### Shear modulus, Debye temperature and elastic constant C44 of crystals of three elements

The table below lists 8 crystals of three elements with their shear modulus, Debye temperature and elastic constant C44, all calculated with HSE06 in the unnamed code.

\begin{tabular}{lrrr}
\hline
crystal & shear modulus (GPa) & elastic Debye temperature (K) & C44 (GPa) \\
\hline
InNi4Ge3 (Im-3m) & 18.2 & 204.6 & 15.86 \\
LiGaSe2 (I-42d) & 19.8 & 252.9 & 29.75 \\
ScHfSn (P4/nmm) & 40.4 & 260.0 & 40.08 \\
Y3Zn2Ag (P4/mmm) & 34.9 & 279.7 & 42.82 \\
Nb6CoRh (Pm-3) & 97.9 & 429.5 & 71.03 \\
Sc3CuO (Pm-3m) & 81.3 & 559.5 & 85.45 \\
Ti3AlC (Pm-3m) & 118.5 & 716.9 & 104.23 \\
Nb2Al3Ni (P6\_3/mmc) & 121.0 & 597.0 & 119.46 \\
\hline
\end{tabular}

There is a tendency for the Debye temperature to be higher where the elastic constant C44 is higher. Nb2Al3Ni and Ti3AlC go against this: the elastic constant C44 of Nb2Al3Ni is higher (119.46 GPa against 104.23 GPa), yet its Debye temperature is lower (597.0 K against 716.9 K). InNi4Ge3 sits at the low end with an elastic constant C44 of 15.86 GPa, and Nb2Al3Ni at the high end with 119.46 GPa.